The table below lists the longitudinal speed of sound, density, Poisson's ratio and Young's modulus of 15 crystals of three elements, all calculated with PBEsol in the unnamed code.

```
crystal           longitudinal speed of sound (km/s)  density (g/cm³)  Poisson's ratio  Young's modulus (GPa)
SiSn2N4 (P2_1/m)                                 6.3            5.295             0.37                  122.4
W2MoSi6 (C222)                                   7.1            8.784             0.22                  387.6
AlGaS3 (R3c)                                     6.6            3.661             0.30                  117.0
SnTeS (F-43m)                                    2.9            5.514             0.40                   21.4
ZrTiRe4 (P6_3mc)                                 5.0           14.825             0.38                  197.8
NiSiGe (P4/mmm)                                  5.6            6.250             0.36                  114.7
Al2RhMo (P4/mmm)                                 6.6            7.486             0.28                  253.9
TiNbMo2 (P2/m)                                   5.7            8.710             0.37                  157.5
TiAl2Rh (P3m1)                                   6.0            5.601             0.29                  154.3
Li4AsH (I4_1/a)                                  4.7            1.938             0.33                   29.1
SrNiGe3 (I4mm)                                   4.7            6.510             0.27                  115.4
Th2InH4 (I4/mcm)                                 4.4           10.099             0.24                  164.0
HfSiS (P4/nmm)                                   5.8            8.163             0.22                  243.3
AlGaIr2 (P4/mmm)                                 4.8           14.729             0.38                  184.9
FeCu3S4 (P-43m)                                  4.2            4.287             0.29                   57.9
```

As a rule, a higher density goes along with a higher Young's modulus in this table, though it doesn't hold for every pair. A case that breaks the pattern is Th2InH4. Its density is higher than that of Al2RhMo (10.099 g/cm³ vs. 7.486 g/cm³), and still its Young's modulus is lower, 164.0 GPa against 253.9 GPa for Al2RhMo. The highest density here belongs to ZrTiRe4, at 14.825 g/cm³. The lowest density belongs to Li4AsH, at 1.938 g/cm³. W2MoSi6 and TiNbMo2 are practically tied on density (8.784 g/cm³ vs. 8.710 g/cm³), while the Young's modulus differs clearly (387.6 GPa vs. 157.5 GPa).